Using VASP 6.6.1 with PBE+D3(BJ), we calculated the minimum direct gap, electron affinity and ionisation energy of 15 films with (11-20) faces. Here are the numbers. All calculations start from structures relaxed with r2SCAN.

```
crystal            crystal structure    film  minimum direct gap (eV)  electron affinity (eV)  ionisation energy (eV)
AlGa2InSb4(11-20)                R3m  11.0 Å                    0.604                   4.002                   4.591
InN(11-20)                  wurtzite   7.1 Å                    0.615                   4.782                   5.290
Al4Sb3As(11-20)                  R3m  10.7 Å                    0.990                   4.310                   4.917
GaInAs2(11-20)                   R3m   8.3 Å                    1.029                   3.907                   4.936
Hg3TeS2(11-20)                  P3m1   4.4 Å                    1.268                   4.067                   5.335
GaAs(11-20)                 wurtzite  10.2 Å                    1.268                   3.830                   5.089
Cd2PI(11-20)                    P3m1   8.7 Å                    1.355                   3.913                   5.268
Al4GaSb5(11-20)                  R3m   4.3 Å                    1.506                   3.683                   5.082
In5Sb2P3(11-20)                  R3m   4.3 Å                    1.649                   3.635                   5.114
Ga2BAs3(11-20)                  P3m1   3.9 Å                    1.711                   3.751                   5.416
AlGaInAs3(11-20)                P3m1   4.1 Å                    1.796                   3.589                   5.345
AlInSbP(11-20)                   R3m   4.3 Å                    1.801                   3.623                   5.306
Al5SbAs3P(11-20)                 R3m   4.0 Å                    1.978                   3.670                   5.612
MgZnSe2(11-20)                  P3m1  10.4 Å                    2.304                   3.600                   5.905
KSrCO3F(11-20)                 P-6m2  13.1 Å                    3.622                   1.804                   5.425
```

Crystals with a higher ionisation energy tend to have a larger minimum direct gap as well, though not in every case. One exception is InN(11-20) compared with Al4GaSb5(11-20): InN(11-20) has the higher ionisation energy of the two (5.290 eV against 5.082 eV), yet its minimum direct gap is smaller (0.615 eV against 1.506 eV). We see this again when comparing Hg3TeS2(11-20) with In5Sb2P3(11-20). The ionisation energy is 5.335 eV for Hg3TeS2(11-20) and 5.114 eV for In5Sb2P3(11-20), and the minimum direct gap is 1.268 eV and 1.649 eV respectively, so Hg3TeS2(11-20) combines the higher ionisation energy with the smaller minimum direct gap of the two.